### Calculated density and volume per atom for crystals of space group Cmcm

We calculated density and volume per atom for 6 crystals of space group Cmcm. The method was RPBE and the program was VASP 6.6.1. The results are collected in the table below. The mean atomic mass is not a calculated result. It follows directly from the formula of each crystal.

```
crystal  density (g/cm³)  volume per atom (Å³)  mean atomic mass (u)
Ge                  6.09                  19.8                 72.63
ScGe                4.91                  19.9                 58.79
Rh                 11.30                  15.1                102.91
YSi                 4.39                  22.1                 58.50
Ga                  5.79                  20.0                 69.72
B                   1.96                   9.2                 10.81
```

For the volume per atom, the two ends of the range are YSi and B. YSi sits at the top with 22.1 Å³, and B sits at the bottom with 9.2 Å³. Knowing the volume per atom of a crystal here tells us little about its mean atomic mass. The two are not clearly related.